Using Quantum ESPRESSO with PBEsol+D4, the density and volume per atom were calculated for 6 crystals that contain titanium, and the results are gathered in the table.

| crystal | density (g/cm³) | volume per atom (Å³) |
|---|---|---|
| TiAl3 (I4/mmm) | 3.50 | 15.3 |
| TiAs (NiAs type) | 6.04 | 16.9 |
| TiNi (CsCl type) | 6.84 | 12.9 |
| TiMo (Cmmm) | 7.87 | 15.2 |
| TiPd (P4/mmm) | 8.66 | 14.8 |
| TiAu (CsCl type) | 12.40 | 16.4 |

At one end of the range sits TiAs, with a volume per atom of 16.9 Å³. At the other end is TiNi, with 12.9 Å³. The volume per atom does not follow the density in any clear way across this set. Density is the mean atomic mass divided by the volume per atom. With the mass in u and the volume in Å³, multiplying by 1.6605 gives the density in g/cm³.